## Crystals of space group P4/nmm that contain antimony: elastic constant C44, lattice parameter a and Grüneisen parameter

Below are the elastic constant C44, lattice parameter a and Grüneisen parameter of 6 crystals of space group P4/nmm that contain antimony. All values were calculated with PET-OMAD-S in UPET.

| crystal | C44 (GPa) | a (Å) | Grüneisen parameter at 300 K |
|---|---|---|---|
| KZnSb | 12.31 | 4.5781 | 1.503 |
| LaAuSb2 | 27.59 | 4.4737 | 2.035 |
| KCdSb | 10.28 | 4.7544 | 1.513 |
| YAgSb2 | 38.93 | 4.2893 | 1.988 |
| LiBeSb | 22.99 | 4.0134 | 1.589 |
| Cu2Sb | 35.04 | 3.9555 | 2.428 |

The highest elastic constant C44 belongs to YAgSb2, at 38.93 GPa, while KCdSb has the lowest, at 10.28 GPa. As a tendency, the elastic constant C44 increases with the Grüneisen parameter, so crystals with a larger Grüneisen parameter mostly show a higher elastic constant C44. An exception is LaAuSb2, whose Grüneisen parameter of 2.035 is larger than that of YAgSb2 (1.988), while its elastic constant C44, 27.59 GPa, is lower than that of YAgSb2, 38.93 GPa.